### Calculated minimum direct gaps of crystals of space group P-3m1

We calculated the minimum direct gaps of 15 crystals of space group P-3m1 with LDA in FLEUR MaX-R8.1, and the table summarizes the results. Before these calculations, the structures were relaxed with a different method, PBEsol. The mean atomic mass in the table is not a result of the calculations. It follows directly from the formula.

| crystal | minimum direct gap (eV) | mean atomic mass (u) |
|---|---|---|
| Mg3P2 | 1.7 | 27 |
| Sc2O3 | 3.8 | 28 |
| SrMg2N2 | 1.8 | 33 |
| AlGaCu2O4 | 2.1 | 36 |
| ScGa2InO6 | 2.3 | 40 |
| BaLi2S2 | 2.9 | 43 |
| Y2O3 | 4.5 | 45 |
| LuGa2InO6 | 1.8 | 53 |
| In2O3 | 0.7 | 56 |
| Ga2InBiO6 | 1.7 | 56 |
| La2SeO2 | 2.4 | 78 |
| Hf2SN2 | 1.8 | 83 |
| BaAg2S2 | 0.8 | 83 |
| Lu2InN3 | 1.9 | 84 |
| Lu2SeO2 | 2.0 | 92 |

The minimum direct gap is largest for Y2O3 (4.5 eV) and smallest for In2O3 (0.7 eV). We see no clear trend connecting the minimum direct gap to the mean atomic mass here.